## A survey of crystals that contain yttrium by calculated elastic constant C11, density of states near the Fermi level, elastic constant C44 and elastic constant C12

Calculations with HSE06 in the unnamed plane-wave code supply the elastic constant C11, density of states near the Fermi level, elastic constant C44 and elastic constant C12 of the 18 crystals that contain yttrium gathered in the following table.

| crystal | C11 (GPa) | DOS within 0.2 eV of the Fermi level (states/eV per atom) | C44 (GPa) | C12 (GPa) |
|---|---|---|---|---|
| Y3InO (Pm-3m) | 144 | 0.525 | 52.72 | 56.3 |
| Y3ZnN (Pm-3m) | 174 | 0.646 | 66.28 | 41.3 |
| SrYFe2O5 (P4/mmm) | 301 | 0.041 | 51.77 | 170.8 |
| Y3Mg2Sn (P-3m1) | 113 | 0.470 | 28.51 | 29.6 |
| Y3Zn2Au (P4/mmm) | 104 | 0.597 | 46.51 | 56.9 |
| YTaN2 (P6_3/mmc) | 502 | 0.016 | 185.08 | 147.5 |
| Y3Zn2Cu (P4/mmm) | 97 | 0.658 | 39.70 | 47.4 |
| Y3CdN (Pm-3m) | 169 | 0.342 | 72.61 | 46.2 |
| Y3Zn2Pd (P4/mmm) | 113 | 0.522 | 36.86 | 51.1 |
| CaYFe2O5 (P4/mmm) | 299 | 0.023 | 37.44 | 177.9 |
| Y3CuN (Pm-3m) | 68 | 1.197 | 29.34 | 93.8 |
| Y3AlO (Pm-3m) | 156 | 0.510 | 55.20 | 54.4 |
| Y2C (R-3m) | 163 | 0.567 | 18.65 | 44.7 |
| Y3MgO (Pm-3m) | 129 | 0.405 | 61.04 | 45.4 |
| Y3GaO (Pm-3m) | 161 | 0.493 | 49.41 | 53.4 |
| Y3Zn2Ag (P4/mmm) | 95 | 0.666 | 42.82 | 48.5 |
| Y3MgN (Pm-3m) | 121 | 0.908 | 62.40 | 54.2 |
| Y3Mg2Zn (P-3m1) | 103 | 0.848 | 28.16 | 26.4 |

With 1.197 states/eV per atom, Y3CuN has the highest density of states near the Fermi level in the table, and YTaN2 has the lowest, at 0.016 states/eV per atom. Where the density of states near the Fermi level is higher, the elastic constant C11 is usually lower.

For Y3ZnN, the density of states near the Fermi level of 0.646 states/eV per atom exceeds the 0.470 states/eV per atom of Y3Mg2Sn, yet its elastic constant C11 is higher, 174 GPa against 113 GPa, contrary to the trend. Down the series Y3AlO 0.510 states/eV per atom, Y3GaO 0.493 states/eV per atom, Y3InO 0.525 states/eV per atom, the density of states near the Fermi level neither rises nor falls all the way. Averaged over the 6 crystals that contain oxygen, the density of states near the Fermi level comes to 0.333 states/eV per atom, while the others average 0.620 states/eV per atom.